Computed formation energies of crystals that contain zirconium

We calculated the formation energies of 9 crystals that contain zirconium with PBE+D3(BJ), using GPAW 26.7.0, and collected the results in the table below. Values of the mean atomic mass were taken from the formula of each crystal rather than from the calculations.

| crystal | structure | formation energy (eV/atom) | mean atomic mass (u) |
|---|---|---|---|
| ZrHf3TeSe7 | Cm | −1.2743 | 109 |
| ZrSeS | P6_3mc | −1.3582 | 67 |
| ZrTiN2Cl2 | P2/m | −1.7609 | 40 |
| Zr3TiTe8 | P2/m | −0.8387 | 112 |
| Zr2Te3Se | P-6m2 | −0.8691 | 107 |
| ZrVTe2S2 | P3m1 | −0.8567 | 77 |
| Zr2HfTaTe8 | P2/m | −0.7209 | 130 |
| ZrW2S6 | P3m1 | −1.0664 | 72 |
| ZrHfTeSe3 | P2_1/m | −1.2104 | 106 |

Crystals with a higher formation energy mostly showed a higher mean atomic mass as well. The tendency did not hold for ZrVTe2S2 compared with ZrHf3TeSe7: with a higher formation energy (−0.8567 eV/atom against −1.2743 eV/atom), ZrVTe2S2 had a lower mean atomic mass, 77 u against 109 u. Of the crystals listed, Zr2HfTaTe8 had the highest formation energy (−0.7209 eV/atom) and ZrTiN2Cl2 the lowest (−1.7609 eV/atom). Grouping the crystals showed a mean formation energy of −0.9617 eV/atom for the 6 that contain tellurium, against −1.3952 eV/atom for all others.

Calculations of this kind did not establish whether all of these crystals can be made, and some exist only on paper.